The values below are calculated with PBE in SIESTA and cover the elastic constant C13, elastic constant C44 and Young's modulus of 10 elemental crystals.

| crystal | C13 (GPa) | C44 (GPa) | Young's modulus (GPa) |
|---|---|---|---|
| C (I4/mmm) | 53 | 432 | 907.05 |
| Be (hcp) | 24 | 179 | 358.66 |
| Ti (P6/mmm) | 55 | 55 | 162.79 |
| Te (P3_121) | 45 | 54 | 64.51 |
| Au (I4/mmm) | 140 | 47 | 63.64 |
| Sb (R-3m) | 21 | 27 | 56.09 |
| Te (P3_221) | 32 | 40 | 48.30 |
| Sn (I4/mmm) | 40 | 17 | 19.42 |
| Li (hcp) | 4 | 6 | 17.98 |
| Na (hcp) | 4 | 3 | 10.46 |

- A higher Young's modulus largely goes together with a higher elastic constant C44, though not for every pair of crystals.
- The tendency does not hold for Sb and Te (P3_221). With a Young's modulus of 56.09 GPa, Sb exceeds Te (P3_221) (48.30 GPa) in this respect, but its elastic constant C44 of 27 GPa is lower than that of Te (P3_221), which is 40 GPa.
- The Young's modulus ranges from 10.46 GPa for Na to 907.05 GPa for C.